The following table gives calculated values for 10 crystals that contain tin: the formation energy, density and mean nearest-neighbour distance, obtained with PET-MAD-S 1.6 in UPET. Of the listed quantities, the mean atomic mass is the one that does not depend on the calculations, since the formula determines it.

| crystal | structure | formation energy (eV/atom) | mean atomic mass (u) | density (g/cm³) | mean nearest-neighbour distance (Å) |
|---|---|---|---|---|---|
| Hf2Sn2SeS7 | Cm | −1.112 | 74.82 | 5.22 | 2.5679 |
| Ge5Sn | I-4m2 | 0.033 | 80.31 | 5.34 | 2.5102 |
| SiGe2Sn3 | Cm | 0.086 | 88.25 | 5.18 | 2.5407 |
| Cu5AuSn6 | C2/m | −0.004 | 102.25 | 8.75 | 2.5977 |
| Ge3SnTe4 | Pm-3m | −0.060 | 105.88 | 6.25 | 3.0416 |
| ZnSnTe2 | P-4m2 | −0.213 | 109.82 | 5.04 | 2.7862 |
| MoSn2 | P6_222 | 0.218 | 111.12 | 9.53 | 2.8758 |
| Sn2Pb3Se5 | C2/m | −0.576 | 125.39 | 7.24 | 3.0358 |
| CdSn2Pb2Te5 | P4mm | −0.209 | 140.22 | 7.27 | 3.0673 |
| GeSn3Pb2 | Imm2 | 0.122 | 140.53 | 6.60 | 2.8137 |

The mean nearest-neighbour distance ranges from 2.5102 Å for Ge5Sn to 3.0673 Å for CdSn2Pb2Te5. On the whole, the mean atomic mass and the mean nearest-neighbour distance rise together: where the mean atomic mass is higher, the mean nearest-neighbour distance is mostly larger too. An exception can be seen in GeSn3Pb2 and Ge3SnTe4. With a mean atomic mass of 140.53 u against 105.88 u, GeSn3Pb2 has the higher mean atomic mass, and still its mean nearest-neighbour distance is smaller: 2.8137 Å against 3.0416 Å for Ge3SnTe4.